### Distance to the site's neighbours, change in volume per atom and substitution energy across point defects in crystals that contain arsenic

I ran PET-MAD-S 1.6 calculations in UPET 0.3.1 for 6 point defects in crystals that contain arsenic. The table gives their distance to the site's neighbours, change in volume per atom and substitution energy.

```
crystal,crystal structure,defect,mean distance to neighbours (Å),change in volume (%),substitution energy (eV)
Li2Mg3As2S,P4/mmm,"Br-doped, cell of 32 atoms",2.81,1.5,0.7
AlGa2As3,I-4m2,"Mg-doped, cell of 30 atoms",2.56,0.9,0.5
NbAs,WC type,"W-doped, cell of 36 atoms",2.59,-0.5,1.7
Ag3AsS4,P-43m,"Si-doped, cell of 32 atoms",2.14,-1.3,-2.1
AlGa2In2As5,R3m,"Zn-doped, cell of 30 atoms",2.43,-1.9,0.3
ZnSnAs2,I-42d,"Si-doped, cell of 32 atoms",2.42,-2.0,0.1
```

Br-doped Li2Mg3As2S has the largest change in volume per atom in the table, at 1.5 %. Si-doped ZnSnAs2 has the smallest, at -2.0 %. Crystals with a larger distance to the site's neighbours mostly have a larger change in volume per atom as well. It is a tendency, not a strict rule. W-doped NbAs and Mg-doped AlGa2As3 go against this. W-doped NbAs has the larger distance to the site's neighbours, 2.59 Å against 2.56 Å. Yet its change in volume per atom is smaller, -0.5 % against 0.9 %. These are neutral defects. The energies are given for atoms exchanged with the pure elements.